# Band gap and effective electron mass for a set of crystals that contain yttrium

For 13 crystals that contain yttrium, the band gap and effective electron mass were calculated with PBE using VASP 6.6.1, and the results are collected in the table below.

\begin{tabular}{lrr}
\hline
crystal & band gap (eV) & electron mass (mₑ) \\
\hline
YSc3ZrHfO10 (Cm) & 4.4 & 2.78 \\
Y4NbBi2SbO14 (C2/m) & 2.1 & 0.71 \\
Y3Al3InSbN8 (Pm) & 1.4 & 0.69 \\
Y4S5O (Cm) & 1.9 & 0.58 \\
Y2ScAlO6 (Fm-3m) & 2.6 & 0.50 \\
YAl4N5 (Immm) & 1.6 & 0.46 \\
Y5InN6 (C2/m) & 0.7 & 0.29 \\
Y4AlN5 (R-3m) & 0.4 & 0.23 \\
YGaBN3 (P3m1) & 1.3 & 0.23 \\
YGa2BN4 (Pm) & 0.9 & 0.23 \\
YScIn2N4 (Pmm2) & 1.3 & 0.20 \\
YAl2InN4 (Cmmm) & 0.8 & 0.15 \\
YAlIn2N4 (Cm) & 0.7 & 0.14 \\
\hline
\end{tabular}

The band gap and the effective electron mass tend to increase together: crystals with a larger band gap mostly show a larger effective electron mass. YScIn2N4 departs from this tendency: its band gap is larger than that of Y5InN6 (1.3 eV against 0.7 eV), yet its effective electron mass is smaller (0.20 mₑ against 0.29 mₑ). A further exception is found for YAl2InN4 and Y4AlN5. Although YAl2InN4 has the larger band gap (0.8 eV against 0.4 eV), its effective electron mass of 0.15 mₑ is smaller than that of Y4AlN5, which is 0.23 mₑ. Of the crystals in the table, YSc3ZrHfO10 has the largest effective electron mass (2.78 mₑ) and YAlIn2N4 the smallest (0.14 mₑ).

Some of the crystals considered here exist only on paper, and calculations of this kind cannot reveal which of them can be made.